# Computed work function and density of states near the Fermi level of selected films with (11-20) faces

The table lists the work function and density of states near the Fermi level of 9 films with (11-20) faces, calculated with PBEsol in VASP 6.6.1.

```json
[
  {"crystal": "ZnNiSn2(11-20)", "crystal structure": "P-3m1", "film": "8.3 Å", "work function (eV)": 4.53, "DOS within 0.2 eV of the Fermi level (states/eV per atom)": 0.5},
  {"crystal": "CoNiSi2Ge2(11-20)", "crystal structure": "R3m", "film": "7.8 Å", "work function (eV)": 4.91, "DOS within 0.2 eV of the Fermi level (states/eV per atom)": 0.4},
  {"crystal": "FePd(11-20)", "crystal structure": "R-3m", "film": "8.0 Å", "work function (eV)": 4.55, "DOS within 0.2 eV of the Fermi level (states/eV per atom)": 0.8},
  {"crystal": "Zn2Al21Ag5(11-20)", "crystal structure": "–", "film": "10 Å, Zn at the surface", "work function (eV)": 4.14, "DOS within 0.2 eV of the Fermi level (states/eV per atom)": 0.5},
  {"crystal": "VSnH(11-20)", "crystal structure": "P-6m2", "film": "8.1 Å", "work function (eV)": 4.16, "DOS within 0.2 eV of the Fermi level (states/eV per atom)": 0.8},
  {"crystal": "MoAs(11-20)", "crystal structure": "P6_3/mmc", "film": "5.0 Å", "work function (eV)": 4.44, "DOS within 0.2 eV of the Fermi level (states/eV per atom)": 1.0},
  {"crystal": "LiCdSn(11-20)", "crystal structure": "P6_3/mmc", "film": "9.6 Å", "work function (eV)": 4.10, "DOS within 0.2 eV of the Fermi level (states/eV per atom)": 0.3},
  {"crystal": "AlAg(11-20)", "crystal structure": "WC type", "film": "7.3 Å", "work function (eV)": 4.28, "DOS within 0.2 eV of the Fermi level (states/eV per atom)": 0.3},
  {"crystal": "NbVC2(11-20)", "crystal structure": "P-6m2", "film": "5.9 Å", "work function (eV)": 3.72, "DOS within 0.2 eV of the Fermi level (states/eV per atom)": 0.6}
]
```

In this set, work function and density of states near the Fermi level do not appear to be related in any clear way. The work function ranges from 3.72 eV for NbVC2(11-20) to 4.91 eV for CoNiSi2Ge2(11-20). Zn2Al21Ag5(11-20) (4.14 eV) and VSnH(11-20) (4.16 eV) are nearly matched in work function. Their density of states near the Fermi level, by contrast, is 0.5 states/eV per atom and 0.8 states/eV per atom, respectively.